For 10 films with (11-20) faces that contain tellurium, the surface energy, minimum direct gap and electron affinity given below were calculated at the r2SCAN level using GPAW 26.7.0.

| crystal | crystal structure | film | surface energy (J/m²) | minimum direct gap (eV) | electron affinity (eV) |
|---|---|---|---|---|---|
| ZnCdTeSe(11-20) | R3m | 6.5 Å | 0.4 | 1.9 | 3.736 |
| MgTe(11-20) | wurtzite | 13.8 Å | 0.4 | 3.3 | 2.859 |
| MgCdTe2(11-20) | P3m1 | 6.9 Å | 0.3 | 2.6 | 3.254 |
| MgHgTeSe(11-20) | R3m | 6.7 Å | 0.3 | 1.8 | 3.743 |
| Zn3Te2Se(11-20) | P3m1 | 8.5 Å | 0.3 | 2.2 | 3.379 |
| MgCd2Te2Se(11-20) | P3m1 | 4.5 Å | 0.3 | 2.7 | 3.185 |
| MgHgTe2(11-20) | R3m | 9.2 Å | 0.3 | 1.7 | 3.937 |
| Cd2TeSe(11-20) | P3m1 | 4.4 Å | 0.2 | 2.6 | 3.398 |
| CdPbTeS(11-20) | R3m | 6.3 Å | 0.2 | 2.4 | 3.077 |
| Zn2HgTe3(11-20) | P3m1 | 4.4 Å | 0.2 | 2.2 | 3.323 |

In general, the minimum direct gap is smaller where the electron affinity is larger, although the trend is not strict. The tendency does not hold for Cd2TeSe(11-20) and Zn2HgTe3(11-20). Although Cd2TeSe(11-20) has a larger electron affinity (3.398 eV, against 3.323 eV for Zn2HgTe3(11-20)), its minimum direct gap of 2.6 eV is larger than the 2.2 eV of Zn2HgTe3(11-20).